## Calculated Poisson's ratio, shear modulus and density of crystals of space group Pnma that contain silicon

For 13 crystals of space group Pnma that contain silicon, the table gives the Poisson's ratio, shear modulus and density as calculated with PBEsol in Quantum ESPRESSO.

```
crystal  Poisson's ratio  shear modulus (GPa)  density (g/cm³)
PdSi                0.33                66.30              7.7
TiPtSi              0.28               105.32             10.3
Ba2Si               0.28                13.25              4.6
TiPdSi              0.28                95.05              7.0
HfPtSi              0.27               110.62             14.0
HfPdSi              0.27               101.27             10.9
ZrPtSi              0.27               110.96             10.9
ZrPdSi              0.26                99.90              7.8
LaSi                0.26                42.46              5.6
Sr2Si               0.25                18.43              3.5
Ca2Si               0.25                22.92              2.3
ZrSi                0.23                98.96              5.7
TiSi                0.22               106.06              4.4
```

The highest density belongs to HfPtSi (14.0 g/cm³), the lowest density to Ca2Si (2.3 g/cm³). Crystals with a higher shear modulus mostly have a higher density as well. TiSi and PdSi run against this tendency. TiSi has the higher shear modulus, 106.06 GPa against 66.30 GPa, but its density, 4.4 g/cm³, is lower than the 7.7 g/cm³ of PdSi. The density increases at every step along TiPtSi 10.3 g/cm³, ZrPtSi 10.9 g/cm³, HfPtSi 14.0 g/cm³, where only one element changes down a group. The 3 crystals that contain platinum have a mean density of 11.7 g/cm³. The others have a mean of 6.0 g/cm³.